The density, maximum zone-centre phonon frequency without LO shift and lattice parameter a of some crystals of space group P-4m2

For 10 crystals of space group P-4m2, we worked out the density, maximum zone-centre phonon frequency without LO shift and lattice parameter a. The method was PBE+D3, and the program was CP2K 2026.2. The table shows the values. We did not calculate the mean atomic mass. It comes directly from the formula of each crystal.

| crystal | density (g/cm³) | max. phonon at Γ, no LO shift (cm⁻¹) | a (Å) | mean atomic mass (u) |
|---|---|---|---|---|
| AlGaBi2 | 6.5 | 279 | 4.530 | 128.7 |
| LiAlBr4 | 3.9 | 335 | 4.357 | 58.9 |
| In2AsP | 5.0 | 291 | 4.277 | 83.9 |
| CdHgBr4 | 5.2 | 195 | 4.146 | 105.4 |
| AlGaIn2Sb4 | 5.2 | 307 | 4.522 | 101.7 |
| CdSnN2 | 6.7 | 544 | 3.477 | 64.8 |
| B2PN | 3.2 | 914 | 2.893 | 16.7 |
| GaAlP2 | 3.2 | 437 | 3.878 | 39.7 |
| GaAlAs2 | 4.4 | 365 | 4.044 | 61.6 |
| GaAlSb2 | 4.8 | 321 | 4.382 | 85.1 |

There is a trend in the table. Crystals with a higher mean atomic mass tend to have a lower maximum zone-centre phonon frequency without LO shift. The trend does not hold for CdSnN2 and LiAlBr4. CdSnN2 has a mean atomic mass of 64.8 u and LiAlBr4 one of 58.9 u. Still, the maximum zone-centre phonon frequency without LO shift of CdSnN2 is higher: 544 cm⁻¹ against 335 cm⁻¹. The 3 crystals that contain phosphorus have a mean maximum zone-centre phonon frequency without LO shift of 547 cm⁻¹. For the rest, the mean is 335 cm⁻¹.